The density and mean nearest-neighbour distance in this table belong to 8 crystals of three elements and result from calculations with SevenNet-0 in SevenNet. The formula alone fixes the mean atomic mass, so this column does not come from the calculations.

| crystal | structure | mean atomic mass (u) | density (g/cm³) | mean nearest-neighbour distance (Å) |
|---|---|---|---|---|
| CaMgO2 | Fd-3m | 24.10 | 3.4 | 2.25 |
| Ca3SiO | Imma | 32.86 | 2.6 | 2.52 |
| Ge6SeS5 | C2/m | 56.25 | 4.5 | 2.59 |
| Ga7As6P | R3m | 69.18 | 4.9 | 2.46 |
| VMn2Sn | Heusler | 69.88 | 8.5 | 2.61 |
| NiCu2Rh2 | Immm | 78.32 | 10.2 | 2.46 |
| HfMoP2 | Imm2 | 84.10 | 8.6 | 2.51 |
| YTlS2 | R-3m | 89.35 | 5.5 | 2.89 |

Sort the table by mean atomic mass, and the density mostly increases along with it. YTlS2 and NiCu2Rh2 go against the tendency. The mean atomic mass of YTlS2 is higher (89.35 u, compared with 78.32 u), and still its density is lower: 5.5 g/cm³ compared with 10.2 g/cm³. Why is YTlS2 less dense than NiCu2Rh2 when its atoms weigh more? Its atoms occupy 26.742 Å³ each, while those of NiCu2Rh2 occupy 12.753 Å³, and this more than makes up for the extra mass. Compare Ga7As6P with VMn2Sn. Their mean atomic masses almost match, at 69.18 u and 69.88 u, while their densities differ clearly, at 4.9 g/cm³ and 8.5 g/cm³. NiCu2Rh2 has the highest density in the table, 10.2 g/cm³, and Ca3SiO has the lowest, 2.6 g/cm³.